I ran r2SCAN calculations in GPAW for 12 crystals of space group I4_1/a and collected their density, lattice parameter a and formation energy in the table below. I did not calculate the mean atomic mass. It is fixed by the formula of each crystal.

```
crystal  density (g/cm³)  a (Å)  mean atomic mass (u)  formation energy (eV/atom)
CaZnF4               4.0  5.255                  30.2                     -3.3890
SrWO4                6.3  5.432                  55.9                     -2.9015
CaWO4                6.1  5.243                  48.0                     -2.8850
BaWO4                6.3  5.650                  64.2                     -2.8780
BaMoO4               4.9  5.615                  49.5                     -2.7704
WPbO4                8.4  5.474                  75.8                     -2.0962
NaReO4               5.5  5.336                  45.5                     -2.0007
BaMoS4               3.5  6.491                  60.3                     -1.2197
BaMoSe4              4.7  6.744                  91.5                     -0.9996
HfV2H4               8.3  5.405                  40.6                     -0.3484
AuSn4                8.5  6.341                 134.4                      0.0771
AuSb4                7.8  6.157                 136.8                      0.1850
```

On the whole, the lattice parameter a is larger where the mean atomic mass is higher. CaWO4 and HfV2H4 go against this. CaWO4 has the higher mean atomic mass of the two, 48.0 u compared with 40.6 u, but its lattice parameter a, 5.243 Å, is smaller than the 5.405 Å of HfV2H4. Among the entries, 3 crystals contain molybdenum. Their mean lattice parameter a is 6.283 Å, while the others average 5.588 Å.